The table below lists the maximum gap near the Fermi level, distance to the site's neighbours and change in volume per atom of 9 point defects in crystals that contain germanium, all calculated with r2SCAN in the unnamed code.

```
crystal    crystal structure                                              defect  max. gap near the Fermi level (eV)  mean distance to neighbours (Å)  change in volume (%)
Ge2SnO6                 C2/c                          Sb-doped, cell of 36 atoms                                 2.3                             2.11                  1.06
ZnGeN2                Pna2_1                          Ag-doped, cell of 32 atoms                                 1.6                             2.22                  1.74
Ge3N4                 P6_3/m                          Fe-doped, cell of 42 atoms                                 0.8                             1.86                  0.28
Si3Ge                   P3m1                          Al-doped, cell of 36 atoms                                 0.6                             2.44                  0.65
SiGe                   P-6m2  4.17% Al, +0.8% biaxial strain in the (0001) plane                                 0.5                             2.45                  0.21
Si4GeSn                 P3m1                          Al-doped, cell of 24 atoms                                 0.5                             2.45                  0.83
Cu2HgGeS4             Pmn2_1                          Cd-doped, cell of 32 atoms                                 0.4                             2.55                 -0.14
Si15Ge                    Cm                          In-doped, cell of 48 atoms                                 0.4                             2.57                  1.25
Si3Ge4                  Imm2                                            16.7% As                                 0.3                             2.46                  1.72
```

A larger maximum gap near the Fermi level mostly comes with a smaller distance to the site's neighbours in this table, though not in every case. Exceptions exist. For In-doped Si15Ge, the maximum gap near the Fermi level is 0.4 eV and the distance to the site's neighbours 2.57 Å, for Si3Ge4 with 16.7% As they are 0.3 eV and 2.46 Å, so the maximum gap near the Fermi level of In-doped Si15Ge is larger while its distance to the site's neighbours is larger.

The largest maximum gap near the Fermi level in the table belongs to Sb-doped Ge2SnO6 (2.3 eV). The smallest maximum gap near the Fermi level belongs to Si3Ge4 with 16.7% As (0.3 eV). Of the crystals listed, 5 contain silicon. Their mean maximum gap near the Fermi level is 0.5 eV, while the others have a mean of 1.3 eV.